## A table of surface energy, density of states near the Fermi level and work function for films with (110) faces

Using VASP with PBEsol, the surface energy, density of states near the Fermi level and work function were calculated for 14 films with (110) faces. The table below shows what came out.

| crystal | crystal structure | film | surface energy (J/m²) | DOS within 0.2 eV of the Fermi level (states/eV per atom) | work function (eV) |
|---|---|---|---|---|---|
| Nb(110) | bcc | 9.3 Å | 2.300 | 1.275 | 4.593 |
| V2FeRu(110) | P4/mmm | 6.2 Å | 2.732 | 1.088 | 4.727 |
| W6Mo(110) | C2/m | 4.3 Å | 3.628 | 0.970 | 4.652 |
| NaLiO4(110) | P2/m | 10.2 Å | 0.217 | 0.951 | 4.739 |
| LaBi2(110) | Cmce | 9.2 Å | 0.831 | 0.810 | 3.520 |
| ScCoSn(110) | Fmmm | 4.6 Å | 1.134 | 0.809 | 3.752 |
| Ti2C(110) | Fd-3m | 6.4 Å | 2.157 | 0.776 | 3.873 |
| Al3Rh(110) | P4/mmm | 6.0 Å | 1.666 | 0.632 | 4.577 |
| ScAl(110) | CsCl type | 11.8 Å | 1.464 | 0.594 | 3.825 |
| PbBi(110) | P4/mmm | 12.2 Å | 0.423 | 0.593 | 3.951 |
| Sn(110) | I4_1/amd | 4.1 Å | 0.570 | 0.564 | 4.445 |
| LiBi(110) | P4/mmm | 4.7 Å | 0.462 | 0.414 | 3.517 |
| TaC(110) | rock salt | 12.6 Å | 3.588 | 0.405 | 4.145 |
| CrB4(110) | Immm | 7.3 Å | 2.686 | 0.389 | 5.303 |

Sorting the crystals by work function does not bring any order into the density of states near the Fermi level. In this table, the two properties are not clearly related. For LaBi2(110) the work function is 3.520 eV, and for LiBi(110) it is 3.517 eV, which is very close. The density of states near the Fermi level of the two is not close at all: 0.810 states/eV per atom compared with 0.414 states/eV per atom. Among these crystals, the density of states near the Fermi level is highest for Nb(110), where it reaches 1.275 states/eV per atom. It is lowest for CrB4(110), at 0.389 states/eV per atom.